This brief collects calculated values of band gap, density and lattice parameter a for 6 crystals of space group R-3m that contain germanium. All calculations were done with LAK in VASP.

```
crystal,band gap (eV),density (g/cm³),a (Å)
MgGeN2,3.28,5.46,2.972
HfGeO4,2.21,8.69,3.452
GeSb2S4,0.00,4.26,3.500
ZrGeO4,2.19,6.15,3.505
TiVGe2,0.00,6.01,3.608
Si3Ge2,0.76,3.50,3.949
```

Among these crystals, Si3Ge2 has the largest lattice parameter a (3.949 Å) and MgGeN2 the smallest (2.972 Å). In most cases, a crystal whose band gap is larger has a smaller lattice parameter a. For Si3Ge2 and GeSb2S4, the relation is reversed. The band gap of Si3Ge2 is larger (0.76 eV against 0.00 eV), but its lattice parameter a is larger (3.949 Å against 3.500 Å).